The numbers below are calculated, not measured. They give minimum direct gap, refractive index and birefringence for 8 crystals that contain fluorine, from PBEsol runs in VASP. Before these runs, the structures were relaxed with a different method, PBE.

```
crystal         structure  minimum direct gap (eV)  long-wavelength refractive index  birefringence, extraordinary less ordinary index
CsCdF3   cubic perovskite                      4.0                              1.63                                             0.000
MgF2               rutile                      6.6                              1.41                                             0.012
SrCa2F6            I4/mmm                      6.9                              1.51                                             0.002
CdF2               rutile                      2.7                              1.61                                             0.043
BeF2               P3_121                      8.3                              1.34                                             0.003
K2SiF6              Fm-3m                      7.1                              1.36                                             0.000
Sr3CdF8             Pm-3m                      4.7                              1.55                                             0.000
BaSr3F8             Pm-3m                      6.5                              1.51                                             0.000
```

In this set, birefringence and refractive index look unrelated.